Defect formation energy, density of states near the Fermi level and maximum atomic spin moment, computed for point defects in crystals that contain nickel

Listed are 6 point defects in crystals that contain nickel. For each, defect formation energy, density of states near the Fermi level and maximum atomic spin moment were calculated with PBEsol, using VASP 6.6.1.

\begin{tabular}{lrrrrr}
\hline
crystal & crystal structure & defect & defect formation energy (eV) & DOS within 0.4 eV of the Fermi level (states/eV per atom) & max. spin moment of an atom (μB) \\
\hline
MnNiSb & half-Heusler & Sb-on-Ni antisite, cell of 24 atoms & 4.23 & 0.519 & 3.63 \\
MnCoNi6 & P4/mmm & Ni vacancy (next to 4 Co and 8 Ni), cell of 31 atoms & 1.84 & 1.206 & 3.26 \\
MnNi2Si & Heusler & Si-on-Ni antisite, cell of 32 atoms & 1.33 & 0.652 & 3.15 \\
FeNi3 & Cu3Au type & Fe-on-Ni antisite, cell of 32 atoms & 0.53 & 0.861 & 2.82 \\
Fe2Ni & Immm & Fe-on-Ni antisite, cell of 27 atoms & 0.48 & 1.070 & 2.54 \\
NiPd & C2/m & Pd-on-Ni antisite (next to 5 Ni and 7 Pd), cell of 24 atoms & -0.01 & 1.444 & 0.79 \\
\hline
\end{tabular}

In most cases, the higher the defect formation energy, the lower the density of states near the Fermi level. The Ni vacancy in MnCoNi6 departs from the tendency relative to the Fe-on-Ni antisite in FeNi3: defect formation energy 1.84 eV against 0.53 eV, density of states near the Fermi level 1.206 states/eV per atom against 0.861 states/eV per atom. Its density of states near the Fermi level is thus higher although its defect formation energy is higher. The 3 crystals that contain manganese have a mean density of states near the Fermi level of 0.792 states/eV per atom. For the others, the mean is 1.125 states/eV per atom. Of all entries, the Pd-on-Ni antisite in NiPd has the highest density of states near the Fermi level, at 1.444 states/eV per atom, and the Sb-on-Ni antisite in MnNiSb the lowest, at 0.519 states/eV per atom.

The defects are neutral. Their energies refer to atoms exchanged with the pure elements.